Here we have 13 crystals of four elements, and for each one the table lists the minimum optical phonon frequency, mean nearest-neighbour distance and shear modulus, all calculated with PET-OMat-S in UPET.

```
crystal             min. optical phonon at Γ (cm⁻¹)  mean nearest-neighbour distance (Å)  shear modulus (GPa)
Mn2FeCoNi12 (Pmmm)                           148.48                                2.482                 91.7
Mn4Co2SiSn (P-4m2)                           132.89                                2.477                 85.1
NbCr2MoN2 (P4mm)                             128.65                                2.052                138.1
Cr2BiPO6 (R3)                                113.08                                1.828                 31.4
Mn3FeNiPd3 (Imm2)                            106.13                                2.623                 52.8
Fe2Ni3PdPt2 (Pmm2)                            90.45                                2.590                 88.1
Zr2TiPtSi4 (Pm)                               80.86                                2.540                 52.3
Al3NiCuRh (Amm2)                              69.07                                2.530                 63.5
Ga5SbAs2P2 (I-4m2)                            52.35                                2.470                 38.7
MgSnPbS3 (P3m1)                               49.40                                2.801                 28.6
GaIn4Sb2P3 (Imm2)                             34.24                                2.630                 26.0
MgCu3HgS5 (R3m)                               30.20                                2.312                 14.9
In6SbAs4P (P3m1)                              24.84                                2.671                 23.7
```

As a rough rule in this table, a higher shear modulus goes along with a higher minimum optical phonon frequency, with some exceptions. Take Al3NiCuRh and Cr2BiPO6, though. The shear modulus of Al3NiCuRh is higher, 63.5 GPa to 31.4 GPa, but its minimum optical phonon frequency, at 69.07 cm⁻¹, is lower than the 113.08 cm⁻¹ of Cr2BiPO6.

Split the table into the 4 crystals that contain phosphorus and the others, and the mean shear modulus is 29.9 GPa for the first group and 68.3 GPa for the second. Nothing in the table has a shear modulus above that of NbCr2MoN2, 138.1 GPa, or below that of MgCu3HgS5, 14.9 GPa.